Here we turn to 7 crystals of space group Cmmm. Their volume per atom and band gap, as listed in the table, come from calculations with MS1 performed in VASP.

\begin{tabular}{lrr}
\hline
crystal & volume per atom (Å³) & band gap (eV) \\
\hline
BiSbSeO2 & 17.859 & 0.00 \\
NbAl & 16.661 & 0.00 \\
TaAl & 16.417 & 0.00 \\
AlMo & 15.147 & 0.00 \\
Sc3InN4 & 11.868 & 1.29 \\
Sc3GaN4 & 11.152 & 1.04 \\
Sc3AlN4 & 10.827 & 0.77 \\
\hline
\end{tabular}

The volume per atom ranges from 10.827 Å³ for Sc3AlN4 to 17.859 Å³ for BiSbSeO2. A larger band gap generally goes along with a smaller volume per atom in this table. Counter to this trend, the band gap of Sc3InN4 (1.29 eV) is larger than that of Sc3AlN4 (0.77 eV), and yet the volume per atom of Sc3InN4 (11.868 Å³) is larger than that of Sc3AlN4 (10.827 Å³). Down the group, the volume per atom climbs without interruption: Sc3AlN4 10.827 Å³, Sc3GaN4 11.152 Å³, Sc3InN4 11.868 Å³. A mean volume per atom of 11.282 Å³ holds for the 3 crystals that contain scandium, and one of 16.521 Å³ for all other entries.